### Change in volume per atom, distance to the site's neighbours and density of states near the Fermi level of bismuth-doped crystals

This entry gives change in volume per atom, distance to the site's neighbours and density of states near the Fermi level for 17 bismuth-doped crystals. The values come from PBE+D3(BJ) calculations in VASP.

```
crystal     crystal structure                                                              defect  change in volume (%)  mean distance to neighbours (Å)  DOS within 0.4 eV of the Fermi level (states/eV per atom)
TaMoTeSe3                P3m1                                          Bi-doped, cell of 24 atoms                  -0.7                           3.0439                                                       0.36
HfTe2               CdI2 type  Bi-doped, −2% biaxial strain in the (0001) plane, cell of 27 atoms                   0.1                           2.9849                                                       0.35
ZrTiSe2S2               P-3m1                                          Bi-doped, cell of 24 atoms                   0.2                           3.0788                                                       0.41
TiPtTe3S                   Pm                                          Bi-doped, cell of 24 atoms                   0.2                           2.8477                                                       0.29
PdPtTe2                   R3m                                          Bi-doped, cell of 28 atoms                   0.4                           2.6990                                                       0.47
HfTiTe2Se2               P2/m                                          Bi-doped, cell of 24 atoms                   0.8                           2.9955                                                       0.46
TaSnSe4                  P2/m                                          Bi-doped, cell of 24 atoms                   1.1                           2.8655                                                       0.33
ReMoSn2S8                Pmm2                                          Bi-doped, cell of 24 atoms                   1.2                           2.7370                                                       0.36
WSnSe4                  P-6m2                                          Bi-doped, cell of 24 atoms                   1.3                           2.8289                                                       0.34
TiMoSe2S2                P3m1                                          Bi-doped, cell of 36 atoms                   1.3                           2.8823                                                       0.40
Pt3TeSe5                 P3m1                                          Bi-doped, cell of 36 atoms                   1.5                           2.7593                                                       0.33
NbWTe2Se2                P3m1                                          Bi-doped, cell of 24 atoms                   3.8                           2.9145                                                       0.38
NbTeS                   P-6m2                                          Bi-doped, cell of 24 atoms                   4.6                           2.9214                                                       0.79
VMoSe2S2                 P3m1                                          Bi-doped, cell of 24 atoms                   4.6                           2.6905                                                       0.53
ReMo3Se8                 Pmm2                                          Bi-doped, cell of 24 atoms                   4.7                           2.7610                                                       0.50
VMoSeS3                  P3m1                                          Bi-doped, cell of 24 atoms                   5.8                           2.6318                                                       0.35
TaW2MoS8                 Pmm2                                          Bi-doped, cell of 24 atoms                   5.8                           2.6465                                                       0.19
```

Sorting by distance to the site's neighbours does not put the density of states near the Fermi level in any clear order. For density of states near the Fermi level, the top value is 0.79 states/eV per atom, for Bi-doped NbTeS. The bottom value is 0.19 states/eV per atom, for Bi-doped TaW2MoS8. Crystals that contain tantalum number 3. On average their density of states near the Fermi level is 0.29 states/eV per atom. For the remaining crystals it is 0.43 states/eV per atom.